Computed formation energy and effective electron mass of selected crystals of space group Pm

The following table summarises the formation energy and effective electron mass of 8 crystals of space group Pm, each calculated with r2SCAN as implemented in the unnamed plane-wave code.

```
crystal       formation energy (eV/atom)  electron mass (mₑ)
Ca4Cl5F3                         −3.2255                 1.1
HfSiGe2O8                        −2.4714                 0.5
Al2Cu2SO3                        −1.7372                 0.5
Bi4I3BrO4                        −1.0787                 0.7
Si3Ge3N8                         −0.7089                 0.4
AlGa2InSbAs3                     −0.3915                 0.1
Al3GaSb3P                        −0.3097                 0.2
SiSn5N8                           0.0386                 0.2
```

Looking down the table, one sees that the formation energy mostly runs opposite to the effective electron mass: crystals with a larger effective electron mass usually have a lower formation energy. Bi4I3BrO4 is an exception to this trend: its effective electron mass is larger than that of HfSiGe2O8 (0.7 mₑ against 0.5 mₑ), yet its formation energy is higher (−1.0787 eV/atom against −2.4714 eV/atom). At the two ends of the range in formation energy are SiSn5N8, with 0.0386 eV/atom, and Ca4Cl5F3, with −3.2255 eV/atom.